# Table of transverse speed of sound and Young's modulus for crystals of three elements

For 13 crystals of three elements, the table gives the transverse speed of sound and Young's modulus as calculated in SevenNet at the SevenNet-0+D3(BJ) level.

| crystal | transverse speed of sound (km/s) | Young's modulus (GPa) |
|---|---|---|
| SiCO4 (C222_1) | 4.530 | 128 |
| HfTiSe4 (P2_1) | 1.796 | 61 |
| MgGeO3 (R32) | 4.286 | 231 |
| LiLuF4 (P2/c) | 1.782 | 56 |
| Al4BiSb3 (P-4m2) | 1.861 | 45 |
| Li3PSe4 (I-42m) | 1.132 | 13 |
| HfGeO4 (Cmmm) | 3.691 | 277 |
| CsSrI3 (cubic perovskite) | 1.111 | 13 |
| MgNb2O6 (P2_12_12) | 3.264 | 139 |
| AlInO3 (C2/m) | 3.397 | 160 |
| ScGaO3 (C2/m) | 3.616 | 156 |
| K2PdF6 (Fm-3m) | 1.721 | 27 |
| Si5SnN8 (F-43m) | 5.525 | 377 |

For the 6 entries that contain oxygen, the mean Young's modulus comes to 182 GPa. The other entries average 85 GPa. Crystals with a higher Young's modulus mostly have a higher transverse speed of sound as well. AlInO3 and SiCO4 run counter to this tendency. The Young's modulus of AlInO3 (160 GPa) exceeds that of SiCO4 (128 GPa), whereas the transverse speed of sound of AlInO3 (3.397 km/s) is lower than that of SiCO4 (4.530 km/s).